# Data set: crystals that contain iridium and their volume per atom and maximum zone-centre phonon frequency without LO shift

Below are 8 crystals that contain iridium. Their volume per atom and maximum zone-centre phonon frequency without LO shift were computed at the PBE level with VASP 6.6.1. One column is not a calculated result. The mean atomic mass follows from the formula of each crystal.

```
crystal           volume per atom (Å³)  mean atomic mass (u)  max. phonon at Γ, no LO shift (cm⁻¹)
IrW (P4/mmm)                    15.176                   188                                   149
PdIrGe (P4/nmm)                 16.069                   124                                   271
IrSi (P2_13)                    13.564                   110                                   342
CoIrSi2 (P2_1)                  12.319                    77                                   406
IrSi (Pnma)                     14.421                   110                                   422
NiIrSi2 (Pmc2_1)                13.396                    77                                   424
Al2CoIr (P4/mmm)                12.713                    76                                   433
TaIrO4 (Cmmm)                   11.584                    73                                   718
```

Of all the crystals, TaIrO4 has the highest maximum zone-centre phonon frequency without LO shift, with 718 cm⁻¹. At the other end stands IrW, with 149 cm⁻¹. Next we compare the maximum zone-centre phonon frequency without LO shift with the mean atomic mass. Crystals with a higher maximum zone-centre phonon frequency without LO shift mostly have a lower mean atomic mass. An exception to the trend: IrSi (Pnma) has a higher maximum zone-centre phonon frequency without LO shift than CoIrSi2 (422 cm⁻¹ against 406 cm⁻¹), but a higher mean atomic mass (110 u against 77 u). The volumes here come from PBE, which usually makes them slightly larger than measured. The densities are then slightly too low.